**Results for indium-doped crystals that contain sulfur: change in volume per atom and distance to the site's neighbours**

Below are the change in volume per atom and distance to the site's neighbours of 6 indium-doped crystals that contain sulfur. All values were calculated with MACE-MPA-0 using MACE 0.3.16.

| crystal | crystal structure | defect | change in volume (%) | mean distance to neighbours (Å) |
|---|---|---|---|---|
| Mg2Cd2Te3S | Pmm2 | In-doped, cell of 32 atoms | −0.5 | 2.8653 |
| CdZnS2 | P-4m2 | In-doped, −1.5% biaxial strain in the (001) plane, cell of 32 atoms | −0.4 | 2.5090 |
| Zn2CdS3 | I-4m2 | In-doped, cell of 30 atoms | −0.3 | 2.5097 |
| Cu2HgSiS4 | Pmn2_1 | In-doped, cell of 32 atoms | −0.2 | 2.5774 |
| ZnS | wurtzite | In-doped, cell of 36 atoms | 1.0 | 2.4944 |
| Zn3TeSeS | Imm2 | In-doped, cell of 30 atoms | 1.9 | 2.5990 |

In these data, distance to the site's neighbours and change in volume per atom do not appear to be related in any clear way.